### Calculated formation energy and mean nearest-neighbour distance of crystals that contain lanthanum

This table gives formation energy and mean nearest-neighbour distance for 11 crystals that contain lanthanum. They were computed in SIESTA at the PBEsol level.

```
crystal              formation energy (eV/atom)  mean nearest-neighbour distance (Å)
KLaHf2O6 (I-42m)                          -3.42                                2.178
La2TiPbO6 (P4/mmm)                        -2.47                                2.158
NaLi2LaBi2 (P-3m1)                        -0.73                                2.971
SrLaBi (Imm2)                             -0.72                                3.373
La3Ag2Au2Sn4 (Imm2)                       -0.68                                2.913
LaTiPt2 (Heusler)                         -0.59                                2.940
LaPb3 (Cu3Au type)                        -0.46                                3.472
LaAl2Co (Cmmm)                            -0.37                                2.623
NaLaSi4 (Pmmm)                            -0.26                                2.614
LiLaCu4Ge4 (P4mm)                         -0.23                                2.535
LaMnAg2 (P4/mmm)                           0.10                                2.882
```

Within this table, the formation energy does not follow the mean nearest-neighbour distance in any clear way. LaMnAg2 has the highest formation energy, 0.10 eV/atom, while KLaHf2O6 has the lowest, -3.42 eV/atom.